Crystals of space group Imm2, calculated Debye temperature and minimum optical phonon frequency

Set: 12 crystals of space group Imm2. Quantities: Debye temperature and minimum optical phonon frequency. Source: EAM calculations in LAMMPS 22 Jul 2025.

| crystal | elastic Debye temperature (K) | min. optical phonon at Γ (cm⁻¹) |
|---|---|---|
| FeCoNi | 374.81 | 154.8 |
| CoNi2Pt2 | 275.65 | 76.1 |
| Co2NiCu | 410.10 | 127.2 |
| CoCuAg | 258.70 | 126.7 |
| FeCoPt | 266.19 | 107.9 |
| FeNi2Pt2 | 258.42 | 65.7 |
| CoNiCu | 420.23 | 161.5 |
| CoNiPt | 290.99 | 122.1 |
| CoNiCu2 | 393.91 | 118.1 |
| FeCoPd | 328.37 | 135.5 |
| CoCu3Pt3 | 248.36 | 39.9 |
| Co3Pd | 351.79 | 108.6 |

The minimum optical phonon frequency spans from 39.9 cm⁻¹ for CoCu3Pt3 to 161.5 cm⁻¹ for CoNiCu. A higher Debye temperature usually goes with a higher minimum optical phonon frequency in this table. Not all pairs follow the trend. CoNiCu2 has a higher Debye temperature than FeCoPd (393.91 K vs. 328.37 K). Its minimum optical phonon frequency is lower, though: 118.1 cm⁻¹ vs. 135.5 cm⁻¹.